This table contains 11 crystals of space group I4/mmm with their Fermi velocity and density of states near the Fermi level, calculated with LDA in Quantum ESPRESSO 7.5. All structures had been relaxed beforehand using PBEsol. The mean atomic mass is not a calculated result. It follows from the chemical formula.

| crystal | mean atomic mass (u) | mean Fermi velocity (×10⁵ m/s) | DOS within 0.2 eV of the Fermi level (states/eV per atom) |
|---|---|---|---|
| Al2Cu | 39.17 | 11.561 | 0.36 |
| CaGe2 | 61.78 | 8.741 | 0.44 |
| MoAs2 | 81.93 | 5.585 | 0.68 |
| WAs2 | 111.23 | 5.517 | 0.64 |
| ScAg2 | 86.90 | 5.150 | 0.40 |
| WGe2 | 109.70 | 4.688 | 0.29 |
| Ti2Pd | 67.38 | 4.212 | 0.63 |
| Al2Mo | 49.97 | 3.084 | 0.90 |
| Ti2Cd | 69.38 | 2.921 | 0.64 |
| Ti2Co | 51.56 | 2.595 | 0.94 |
| Ti2Zn | 53.70 | 2.479 | 1.09 |

The highest Fermi velocity in the table is that of Al2Cu (11.561 ×10⁵ m/s), the lowest that of Ti2Zn (2.479 ×10⁵ m/s). In most cases, the higher the Fermi velocity, the lower the density of states near the Fermi level. The tendency does not hold for CaGe2 compared with WGe2. Although CaGe2 has the higher Fermi velocity (8.741 ×10⁵ m/s, against 4.688 ×10⁵ m/s for WGe2), its density of states near the Fermi level of 0.44 states/eV per atom is higher than the 0.29 states/eV per atom of WGe2. Crystals that contain titanium (4 entries) have a mean Fermi velocity of 3.052 ×10⁵ m/s, the others one of 6.332 ×10⁵ m/s.